Listed here are 14 crystals that contain antimony together with their minimum direct gap and longitudinal speed of sound, which were computed with r2SCAN using GPAW.

```
crystal,minimum direct gap (eV),longitudinal speed of sound (km/s)
TaFeSb (half-Heusler),1.70,5.26
Ga3SbP2 (P3m1),0.19,5.36
VFeSb (half-Heusler),1.23,5.78
AlGa2SbP2 (P3m1),0.33,5.70
NbFeSb (half-Heusler),1.39,5.86
LiLuRhSb (F-43m),1.00,4.35
Ga2SbAs (P-4m2),0.32,4.62
Ga2InSb2P (I-4m2),0.30,4.38
Ga3SbP2 (I-4m2),0.89,5.40
B2SbAs (P-4m2),1.02,6.82
YNiSb (half-Heusler),1.32,5.05
LiScRhSb (F-43m),1.29,5.27
NaLi5Sb2 (P3m1),1.90,4.39
KSnSb (P6_3mc),0.60,3.25
```

The longitudinal speed of sound ranges from 3.25 km/s for KSnSb up to 6.82 km/s for B2SbAs. The longitudinal speed of sound and the minimum direct gap show no clear relation to each other in this table. LiLuRhSb and NaLi5Sb2 nearly match in longitudinal speed of sound, at 4.35 km/s and 4.39 km/s, but not in minimum direct gap, where they give 1.00 eV and 1.90 eV.